# Distance to the site's neighbours, maximum atomic spin moment and maximum gap near the Fermi level of indium-doped crystals

Using the unnamed code with PBE, I calculated the distance to the site's neighbours, maximum atomic spin moment and maximum gap near the Fermi level of 6 indium-doped crystals, as listed below.

| crystal | crystal structure | defect | mean distance to neighbours (Å) | max. spin moment of an atom (μB) | max. gap near the Fermi level (eV) |
|---|---|---|---|---|---|
| Mg2SiGeO6 | R3 | In-doped, cell of 40 atoms | 2.132 | 0.1 | 3.67 |
| SrSnB2O6 | R-3 | In-doped, cell of 40 atoms | 2.175 | 0.1 | 3.47 |
| Mg2SiSnO6 | R3 | In-doped, cell of 40 atoms | 2.160 | 0.1 | 3.03 |
| CdBr2 | – | In-doped, sheet, cell of 36 atoms | 2.945 | 0.3 | 1.94 |
| MgCdSn2O6 | R3 | In-doped, cell of 40 atoms | 2.199 | 0.1 | 1.58 |
| TiMn2SnO6 | R3 | In-doped, cell of 40 atoms | 2.202 | 4.0 | 0.66 |

There was a general tendency for a larger maximum atomic spin moment to go with a larger distance to the site's neighbours. One exception was In-doped TiMn2SnO6: its maximum atomic spin moment was larger than that of In-doped CdBr2 (4.0 μB against 0.3 μB), yet its distance to the site's neighbours was smaller (2.202 Å against 2.945 Å).